Films with (100) faces and their calculated surface energy, mean nearest-neighbour distance and density of states near the Fermi level

The following table covers 8 films with (100) faces. Their surface energy, mean nearest-neighbour distance and density of states near the Fermi level are not measured values but results of PBEsol calculations that I carried out with GPAW.

```
crystal       crystal structure    film  surface energy (J/m²)  mean nearest-neighbour distance (Å)  DOS within 0.2 eV of the Fermi level (states/eV per atom)
Si3Ge2C(100)              I-4m2   7.2 Å                  1.004                                 2.14                                                        0.2
CrO2(100)              P4_2/mnm   4.4 Å                  1.097                                 1.78                                                        0.3
Ta5NbC6(100)               C2/m   9.4 Å                  3.622                                 2.16                                                        0.4
Ni2SiGe(100)             Pmn2_1   6.7 Å                  1.919                                 2.28                                                        0.4
GaNi2As(100)             Pmn2_1   6.9 Å                  1.526                                 2.31                                                        0.5
Cu2Sb(100)               P4/nmm   5.9 Å                  1.054                                 2.51                                                        0.6
TaW2Mo2(100)               C2/m  19.4 Å                  3.779                                 2.67                                                        0.6
FeNi(100)                P4/nmm   3.7 Å                  2.794                                 2.34                                                        1.3
```

As a tendency, the density of states near the Fermi level and the mean nearest-neighbour distance rise together: the crystals whose density of states near the Fermi level is higher are mostly those whose mean nearest-neighbour distance is larger. Compared with TaW2Mo2(100), FeNi(100) has a higher density of states near the Fermi level, 1.3 states/eV per atom against 0.6 states/eV per atom. Its mean nearest-neighbour distance, however, is smaller: 2.34 Å for FeNi(100) and 2.67 Å for TaW2Mo2(100).